**Crystals of space group I4/mmm that contain platinum compared by Fermi velocity, formation energy and density**

For 6 crystals of space group I4/mmm that contain platinum, we calculated the Fermi velocity, formation energy and density with r2SCAN+SOC, using the unnamed plane-wave code. The results are collected in the table that follows.

\begin{tabular}{lrrr}
\hline
crystal & mean Fermi velocity (×10⁵ m/s) & formation energy (eV/atom) & density (g/cm³) \\
\hline
Au3Pt & 8.4 & 0.03 & 19.44 \\
Ag3Pt & 8.9 & 0.01 & 12.96 \\
Pt3Re & 4.9 & -0.01 & 21.45 \\
PtRh3 & 3.9 & -0.03 & 14.83 \\
Pd3Pt & 2.5 & -0.03 & 14.26 \\
Pt3Mo & 4.1 & -0.26 & 18.67 \\
\hline
\end{tabular}

The formation energy and the Fermi velocity are broadly linked, in that crystals with a higher formation energy mostly show a higher Fermi velocity. Compare Pd3Pt and Pt3Mo: the formation energy is higher for Pd3Pt (-0.03 eV/atom, against -0.26 eV/atom), while the Fermi velocity is lower (2.5 ×10⁵ m/s, against 4.1 ×10⁵ m/s). No crystal here exceeds Au3Pt in formation energy, which reaches 0.03 eV/atom, and none falls below Pt3Mo, at -0.26 eV/atom.